Calculated Young's modulus and longitudinal speed of sound of crystals that contain potassium

The following table contains calculated values of Young's modulus and longitudinal speed of sound for 10 crystals that contain potassium. The calculations were carried out in VASP with PBE.

| crystal | Young's modulus (GPa) | longitudinal speed of sound (km/s) |
|---|---|---|
| KScPBr (R3m) | 45.07 | 4.4 |
| KNa3Cl4 (Pm-3m) | 31.54 | 4.4 |
| KAuSeO6 (P312) | 68.23 | 4.2 |
| KCl (rock salt) | 23.32 | 3.9 |
| K2NiF6 (Fm-3m) | 25.68 | 3.4 |
| K3As (P6_3/mmc) | 15.33 | 3.2 |
| CsKSe3 (Cmc2_1) | 15.82 | 2.3 |
| Cs3KAg2Sb2 (Pm) | 14.49 | 2.2 |
| Cs3KSe6 (Cm) | 13.96 | 2.1 |
| RbKAu2 (Heusler) | 18.31 | 1.9 |

Of all crystals in the table, KAuSeO6 has the highest Young's modulus, 68.23 GPa, while Cs3KSe6 has the lowest Young's modulus, 13.96 GPa. It can be seen that Young's modulus and longitudinal speed of sound mostly rise together: the crystals with a higher Young's modulus usually have a higher longitudinal speed of sound. An exception to this tendency is formed by RbKAu2 and K3As. The Young's modulus of RbKAu2 is higher (18.31 GPa against 15.33 GPa), yet its longitudinal speed of sound (1.9 km/s) is lower than that of K3As (3.2 km/s). The table can be split into the 3 crystals that contain caesium and the rest. The mean Young's modulus is 14.76 GPa for the first group and 32.50 GPa for the second.